**Crystals that contain yttrium: refractive index at 589 nm with excitons and energy of the first bright exciton**

The table lists the refractive index at 589 nm with excitons and energy of the first bright exciton of 11 crystals that contain yttrium. All values were calculated with HSE06+BSE in VASP 6.6.1. r2SCAN was used for the preceding structure relaxation.

```
crystal,"refractive index at 589 nm, with excitons",first bright exciton (eV)
YAgO2 (R-3m),2.37,3.9
YCuO2 (R-3m),2.35,3.6
YScV2O8 (I-4),2.33,3.5
YScNb2O8 (I-4),2.29,4.7
YVO4 (I4_1/a),2.21,3.5
YNbO4 (I4_1/a),2.20,4.9
YTaO4 (P2/c),2.19,5.4
YTaO4 (C2/c),2.17,5.3
YVO4 (I4_1/amd),2.07,3.7
NaYO2 (R-3m),2.00,5.1
YPO4 (I4_1/amd),1.83,7.1
```

The refractive index at 589 nm with excitons tends to fall as the energy of the first bright exciton rises. Some crystals do not follow this. Compare YAgO2 with YVO4 (I4_1/a). The energy of the first bright exciton of YAgO2 is higher, at 3.9 eV versus 3.5 eV. Its refractive index at 589 nm with excitons, at 2.37 versus 2.21, is higher all the same. YNbO4 and YVO4 (I4_1/amd) form a further exception. YNbO4 has the higher energy of the first bright exciton, 4.9 eV against 3.7 eV, yet its refractive index at 589 nm with excitons is higher, 2.20 against 2.07. The highest refractive index at 589 nm with excitons here is 2.37, for YAgO2. The lowest is 1.83, for YPO4.